Crystals of space group I4/mmm that contain chlorine compared by mean nearest-neighbour distance and Debye temperature

VASP 6.6.1 calculations with PBE gave the mean nearest-neighbour distance and Debye temperature of the 6 crystals of space group I4/mmm that contain chlorine in the table.

| crystal | mean nearest-neighbour distance (Å) | elastic Debye temperature (K) |
|---|---|---|
| Cs2Ca2Br5Cl | 3.07 | 177.1 |
| Cs2Ca2BrCl5 | 2.97 | 213.9 |
| Cs2CdCl4 | 2.90 | 146.4 |
| Na4BrCl3 | 2.85 | 272.7 |
| Na2Li4CdCl8 | 2.68 | 272.2 |
| Cs2CdCl2F2 | 2.52 | 152.4 |

The mean nearest-neighbour distance is largest for Cs2Ca2Br5Cl (3.07 Å) and smallest for Cs2CdCl2F2 (2.52 Å). The table shows no clear relation between mean nearest-neighbour distance and Debye temperature.